## Band gap and effective electron mass for a set of single layers

For 16 single layers, the band gap and effective electron mass were calculated with LDA using CP2K. The results are given in the table. All crystal structures were relaxed beforehand with PBE+D3(BJ).

```
crystal	band gap (eV)	electron mass (mₑ)
CrSiTe3	0.46	0.607
Ga3Se2S	1.95	0.172
ZrBrN	1.57	0.587
ZnGa2S4	0.94	0.181
ZrSn2S6	0.76	0.566
V2O5	2.01	2.310
Ga2In4Se5S	1.44	0.178
CuTe2Cl	0.77	1.492
Zr2Se3S3	0.35	0.378
GaIn5Se5S	1.49	0.173
MoS2	1.81	0.460
InBi2SbTe6	0.47	0.312
Mo2SeS3	1.72	0.531
PbI2	2.43	0.254
Mo3Se2S4	1.74	0.528
YCl3	4.76	1.995
```

With 2.310 mₑ, the effective electron mass of V2O5 is the largest in the set. With 0.172 mₑ, that of Ga3Se2S is the smallest. Sorting the crystals by effective electron mass does not produce any clear ordering in band gap.